VASP was used to calculate Poisson's ratio, longitudinal speed of sound and volume per atom at the PBE level for 10 crystals of space group Fm-3m, and the table reports the values obtained.

| crystal | Poisson's ratio | longitudinal speed of sound (km/s) | volume per atom (Å³) |
|---|---|---|---|
| TaNb3 | 0.3931 | 4.68 | 18.14 |
| Cs2AlAgBr6 | 0.3818 | 2.59 | 32.66 |
| Rb2CdHgF6 | 0.3532 | 3.80 | 19.02 |
| TaMo3 | 0.3097 | 5.71 | 16.31 |
| CrW3 | 0.2974 | 5.31 | 15.12 |
| BaCaRu2O6 | 0.2894 | 6.47 | 12.63 |
| Ba2BiSbO6 | 0.2878 | 5.26 | 16.31 |
| Fe3Co | 0.2863 | 6.22 | 11.51 |
| Cs2NaYF6 | 0.2762 | 3.53 | 19.40 |
| K2TaSbO6 | 0.2171 | 7.31 | 12.99 |

- Volume per atom ranges from 11.51 Å³ for Fe3Co to 32.66 Å³ for Cs2AlAgBr6.
- A larger volume per atom is mostly accompanied by a lower longitudinal speed of sound.
- Compare K2TaSbO6 (volume per atom 12.99 Å³, longitudinal speed of sound 7.31 km/s) with Fe3Co (volume per atom 11.51 Å³, longitudinal speed of sound 6.22 km/s). Here the crystal with the larger volume per atom has the higher longitudinal speed of sound.

Calculated densities with PBE are usually slightly too low, because the volumes are slightly larger than measured.